**Table of mean nearest-neighbour distance and minimum direct gap for crystals that contain tellurium**

Below are calculated values of mean nearest-neighbour distance and minimum direct gap for 21 crystals that contain tellurium. All calculations used TPSS in VASP 6.6.1.

| crystal | structure | mean nearest-neighbour distance (Å) | minimum direct gap (eV) |
|---|---|---|---|
| TeSO6 | R-3 | 1.716 | 1.479 |
| MgSn2TeO6 | Fm-3m | 2.116 | 2.251 |
| HfTeF2 | P4/mmm | 2.243 | 0.285 |
| Al2TeS2 | I4_1md | 2.346 | 2.981 |
| Zn3Te2Se | Imm2 | 2.529 | 1.233 |
| In2TeS2 | I4_1md | 2.554 | 1.746 |
| MgCdTeS | R3m | 2.625 | 0.958 |
| Cd2TeS | R3m | 2.645 | 0.235 |
| Cd3TeSeS | P3m1 | 2.658 | 0.199 |
| MgZnTe2 | P3m1 | 2.706 | 1.439 |
| ZnCdTe2 | P3m1 | 2.719 | 0.860 |
| Ag2GePbTe4 | Ama2 | 2.735 | 0.534 |
| Zn3Cd4Te7 | Imm2 | 2.736 | 0.922 |
| Cd3Te2Se | Imm2 | 2.747 | 0.668 |
| Li2Te | antifluorite | 2.827 | 3.308 |
| CdTe | wurtzite | 2.862 | 0.855 |
| Bi2Sb2Te5Se | Pm | 3.016 | 0.475 |
| KLiTe | P4/nmm | 3.103 | 2.677 |
| CaTe | rock salt | 3.194 | 2.717 |
| CaPbTe2 | P4/mmm | 3.236 | 1.142 |
| BaTe | rock salt | 3.529 | 2.080 |

No clear relation between the minimum direct gap and the mean nearest-neighbour distance is apparent in these data. The mean nearest-neighbour distance is largest for BaTe, at 3.529 Å, and smallest for TeSO6, at 1.716 Å.